### Overview of substitution energy, change in volume per atom and distance to the site's neighbours for nitrogen-doped crystals

This page gives calculated substitution energy, change in volume per atom and distance to the site's neighbours for 9 nitrogen-doped crystals. The calculations were done in the unnamed plane-wave code at the r2SCAN level.

```
crystal  crystal structure                     defect  substitution energy (eV)  change in volume (%)  mean distance to neighbours (Å)
ZrH2                I4/mmm  N-doped, cell of 48 atoms                     −1.49                  1.79                             2.17
LiNbO2            P6_3/mmc  N-doped, cell of 32 atoms                      3.25                  0.75                             2.10
SiO2                P6_322  N-doped, cell of 36 atoms                      5.68                  0.64                             1.68
Si2GeC                P3m1  N-doped, cell of 36 atoms                      0.20                  0.37                             2.06
HfNb3O8               Immm  N-doped, cell of 24 atoms                      2.78                  0.12                             2.06
V2O3                  R-3c  N-doped, cell of 40 atoms                      2.83                 −0.36                             1.96
SiC               wurtzite  N-doped, cell of 36 atoms                      0.79                 −0.37                             1.91
Hf8C5                 R-3m  N-doped, cell of 26 atoms                     −1.91                 −0.82                             2.30
OsS2                  Pa-3  N-doped, cell of 48 atoms                      3.47                 −1.08                             2.20
```

The change in volume per atom ranges from −1.08 % for N-doped OsS2 up to 1.79 % for N-doped ZrH2. The change in volume per atom and the distance to the site's neighbours show no obvious trend against each other in this set.

The defect energies refer to neutral defects, with atoms taken from or given to the pure elements.